### Results for crystals of space group Pm that contain selenium: minimum direct gaps

For 6 crystals of space group Pm that contain selenium, the minimum direct gaps given here were obtained from calculations with optB88-vdW, performed in VASP. Structural relaxation preceded these calculations and was performed with PBE+D3(BJ). Unlike the other quantities, the mean atomic mass is determined by the formula alone and was not calculated.

| crystal | minimum direct gap (eV) | mean atomic mass (u) |
|---|---|---|
| Al8Se5S3 | 1.276 | 44.18 |
| W2Mo2Se5S3 | 1.154 | 87.55 |
| PtSnSe2S2 | 0.543 | 89.31 |
| TaVSe5 | 0.425 | 89.54 |
| BiSb3Te2Se4 | 0.262 | 114.53 |
| WMoTe2Se2 | 1.126 | 115.49 |

The table shows a tendency for the mean atomic mass to decrease as the minimum direct gap increases, such that crystals with a larger minimum direct gap mostly have a lower mean atomic mass. A counterexample is provided by WMoTe2Se2 and TaVSe5. With a minimum direct gap of 1.126 eV, WMoTe2Se2 exceeds the 0.425 eV of TaVSe5 in this respect, yet its mean atomic mass is higher: 115.49 u, as opposed to 89.54 u for TaVSe5. Taken as a group, the 3 crystals that contain sulfur reach a mean minimum direct gap of 0.991 eV. The mean for the rest of the table is 0.604 eV.